# Calculated mean nearest-neighbour distance and surface energy of films with (100) faces

Here we have 10 films with (100) faces. For each one the table gives the mean nearest-neighbour distance and surface energy. These are calculated values, from PET-MAD-S 1.6 runs in UPET.

```
crystal        crystal structure    film  mean nearest-neighbour distance (Å)  surface energy (J/m²)
ZrHf4C5(100)                C2/m   9.4 Å                               2.1816                   4.05
OsS2(100)                   Pnnm   9.0 Å                               2.2347                   2.08
TiNiGe(100)                 Pnma   9.3 Å                               2.3614                   2.40
LaCu2Si2(100)             I4/mmm   6.2 Å                               2.5135                   1.44
ZrGa3(100)                I4/mmm   4.0 Å                               2.5860                   1.36
Ga5Mo2(100)               P4/mbm   9.1 Å                               2.5910                   1.61
ReW4(100)                   C2/m  12.9 Å                               2.6147                   3.83
AlGa(100)                   Cmmm   6.1 Å                               2.8001                   0.70
BaIF(100)                 P4/nmm   6.9 Å                               2.8811                   0.41
TaTe4(100)                P4/mcc  13.2 Å                               2.8883                   0.05
```

Now compare mean nearest-neighbour distance and surface energy. Crystals with a larger mean nearest-neighbour distance mostly have a lower surface energy. This is a tendency, not a strict rule. The trend does not hold for every pair. Compare ReW4(100) with LaCu2Si2(100). The mean nearest-neighbour distance of ReW4(100) is 2.6147 Å, that of LaCu2Si2(100) is 2.5135 Å. But the surface energy of ReW4(100) is higher, at 3.83 J/m² against 1.44 J/m². A similar mean nearest-neighbour distance does not mean a similar surface energy. Ga5Mo2(100) and ReW4(100) show this. The mean nearest-neighbour distance is 2.5910 Å against 2.6147 Å, but the surface energy is 1.61 J/m² against 3.83 J/m².